## A table of crystals of two elements: volume per atom, formation energy and density

Using r2SCAN in VASP, we calculated the volume per atom, formation energy and density of 10 crystals of two elements, and the results are collected in the table below. The figure for mean atomic mass is no product of the calculations: the formula fixes it.

| crystal | volume per atom (Å³) | mean atomic mass (u) | formation energy (eV/atom) | density (g/cm³) |
|---|---|---|---|---|
| NiCu (R-3m) | 10.868 | 61.1 | 0.039 | 9.34 |
| CoCu3 (P6_3/mmc) | 11.508 | 62.4 | 0.180 | 9.00 |
| Ti8C5 (R-3m) | 12.392 | 34.1 | -0.895 | 4.57 |
| TeO2 (P4_12_12) | 14.934 | 53.2 | -1.126 | 5.92 |
| ZnAg3 (Cu3Au type) | 16.519 | 97.2 | -0.012 | 9.78 |
| SrPt2 (cubic Laves) | 19.988 | 159.3 | -0.946 | 13.23 |
| In6Pd (P4/mmm) | 24.552 | 113.6 | -0.153 | 7.68 |
| PdTe (zinc blende) | 26.929 | 117.0 | -0.170 | 7.22 |
| Sn7C (P-43m) | 29.729 | 105.4 | 0.408 | 5.89 |
| WSe3 (P4/ncc) | 30.084 | 105.2 | -0.159 | 5.81 |

WSe3 has the largest volume per atom in the table, 30.084 Å³, and NiCu the smallest volume per atom, 10.868 Å³. Where the mean atomic mass is higher, the volume per atom is usually larger as well. The comparison of SrPt2 with WSe3 goes against the trend. With 159.3 u to 105.2 u, SrPt2 has the higher mean atomic mass, but with 19.988 Å³ to 30.084 Å³, its volume per atom is the smaller of the two.